Crystals that contain rubidium: minimum direct gap and effective electron mass

The following table gathers 9 crystals that contain rubidium, together with their minimum direct gap and effective electron mass as calculated at the PBE level in Quantum ESPRESSO 7.5. The structures entering these calculations come from an earlier relaxation with PBEsol. The column with the mean atomic mass is derived from the formula and does not come from the calculations.

| crystal | minimum direct gap (eV) | mean atomic mass (u) | electron mass (mₑ) |
|---|---|---|---|
| RbLiS2 (P3m1) | 1.45 | 39 | 0.717 |
| RbCl (CsCl type) | 5.23 | 60 | 0.367 |
| RbIF2 (R-3m) | 2.67 | 63 | 1.446 |
| RbCdF3 (cubic perovskite) | 4.74 | 51 | 0.431 |
| Rb5Br2Cl3 (Immm) | 4.57 | 69 | 0.402 |
| RbYF4 (R-3m) | 7.31 | 42 | 0.528 |
| RbLaS2 (R-3m) | 2.81 | 72 | 0.657 |
| Rb4TiSe4 (P-43m) | 2.29 | 78 | 1.756 |
| RbNaI2O8 (R-3m) | 2.35 | 41 | 0.607 |

As for the effective electron mass, the two ends of the range are marked by Rb4TiSe4 with 1.756 mₑ and by RbCl with 0.367 mₑ. As a rule, though not without exceptions, the crystals whose effective electron mass is larger are those whose minimum direct gap is smaller. Not every pair follows the trend. Compare RbYF4 and Rb5Br2Cl3: the effective electron mass is 0.528 mₑ for RbYF4 and 0.402 mₑ for Rb5Br2Cl3, while the minimum direct gap is 7.31 eV and 4.57 eV, so here the minimum direct gap is larger for the crystal whose effective electron mass is larger.